Calculations with MS2, run in VASP 6.6.1, provide the minimum direct gaps of the 6 crystals that contain carbon in the table below. We use crystal structures that PBE relaxed beforehand. We take the mean atomic mass from the chemical formula. No calculation is needed for it.

```
crystal,structure,minimum direct gap (eV),mean atomic mass (u)
GeCO4,F-43m,3.234,24.77
HfSi6C7,R3m,1.517,30.79
TiSiC2,P3m1,1.293,24.99
Si4SnC5,Imm2,1.214,29.11
SnC,wurtzite,0.815,65.36
SnC,zinc blende,0.626,65.36
```

The minimum direct gap and the mean atomic mass tend to move in opposite directions: a larger minimum direct gap usually comes with a lower mean atomic mass. The tendency does not hold for HfSi6C7 and TiSiC2. Although HfSi6C7 has a larger minimum direct gap (1.517 eV against 1.293 eV), its mean atomic mass is higher than that of TiSiC2 (30.79 u against 24.99 u). Of all entries, GeCO4 has the largest minimum direct gap, at 3.234 eV, and SnC (zinc blende) the smallest minimum direct gap, at 0.626 eV.